**Crystals of space group F-43m that contain hydrogen: density and volume per atom**

For 10 crystals of space group F-43m that contain hydrogen, the density and volume per atom were calculated in VASP 6.6.1 with PBE. The results are tabulated here. The mean atomic mass requires no calculation beyond the formula.

```
crystal  mean atomic mass (u)  density (g/cm³)  volume per atom (Å³)
TiH5                      8.8              3.1                   4.8
RhH6                     15.6              3.8                   6.8
ZrH5                     16.0              4.4                   6.1
ZnH2                     22.5              4.7                   7.9
Mo2H5                    28.1              6.6                   7.0
LiTmH4                   30.0              6.0                   8.3
HfH5                     30.6              9.0                   5.6
TaH5                     31.0             10.0                   5.1
TaH4                     37.0             10.5                   5.9
ReBiH4                   66.5             10.8                  10.2
```

Range of the density: from 3.1 g/cm³ for TiH5 to 10.8 g/cm³ for ReBiH4. In most cases, the density is higher where the mean atomic mass is higher. One case against the trend: for LiTmH4 the mean atomic mass is 30.0 u and the density is 6.0 g/cm³, for Mo2H5 the mean atomic mass is 28.1 u and the density is 6.6 g/cm³. The higher mean atomic mass here comes with the lower density. LiTmH4 is the less dense of the two although its atoms are heavier. The reason is the volume per atom: 8.3 Å³ for LiTmH4 against 7.0 Å³ for Mo2H5.